### Band gap and mean nearest-neighbour distance: values for films with (111) faces

For each of 6 films with (111) faces, the table records the band gap and mean nearest-neighbour distance as calculated with PW91 in SIESTA 5.4.2.

| crystal | crystal structure | film | band gap (eV) | mean nearest-neighbour distance (Å) |
|---|---|---|---|---|
| SrF2(111) | fluorite | 10.0 Å | 6.63 | 2.5131 |
| Cu(111) | fcc | 10.3 Å | 0.00 | 2.5461 |
| Cu2Ag3(111) | – | 12 Å, Cu at the surface | 0.00 | 2.7524 |
| Ag(111) | – | 12 Å, Ag at the surface | 0.00 | 2.8666 |
| Al2Ag3(111) | – | 12 Å, Al at the surface | 0.00 | 2.8666 |
| Ag3Au2(111) | – | 12 Å, Au at the surface | 0.00 | 2.8666 |

There is a general tendency for the band gap to be smaller in crystals with a larger mean nearest-neighbour distance.